# Crystals of space group P3m1, calculated formation energy, Poisson's ratio and elastic constant C11

For 19 crystals of space group P3m1, SevenNet 0.13.0 calculations at the SevenNet-0 level give the formation energy, Poisson's ratio and elastic constant C11 shown below.

```
crystal     formation energy (eV/atom)  Poisson's ratio  C11 (GPa)
KAlTe2                         -0.6168             0.40       27.0
VSiC2                          -0.0021             0.37      273.1
Al4Bi2SbP                      -0.0874             0.34       63.1
Al2GaAs3                       -0.4514             0.29      111.9
MgCdSeS                        -0.9837             0.36       60.6
AlWN2                          -0.6019             0.39      220.9
MgZnCdO3                       -1.6718             0.35      237.6
GaIn2As3                       -0.2514             0.31       76.3
Mg3TeS2                        -1.1934             0.33       70.4
Zr2Cr2SiC3                     -0.3822             0.33      303.4
AlGa2SbP2                      -0.3377             0.34       98.8
ZrHfSnS6                       -1.0008             0.39      112.1
Zn3BeS4                        -0.8322             0.31      115.2
MgCu3O4                        -0.9953             0.43      155.7
Mg3HgS4                        -1.0795             0.34       77.7
Al3NiRhIr                      -0.9175             0.44      253.4
Pb6TeSe5                       -0.4799             0.42       38.7
GaInSb2                        -0.1179             0.34       51.1
Mg5HgSe2S4                     -1.1396             0.35       71.6
```

Sorting by elastic constant C11 leaves the formation energy without a clear pattern. The 3 entries that contain tellurium average 45.4 GPa in elastic constant C11, against 142.7 GPa for all other entries.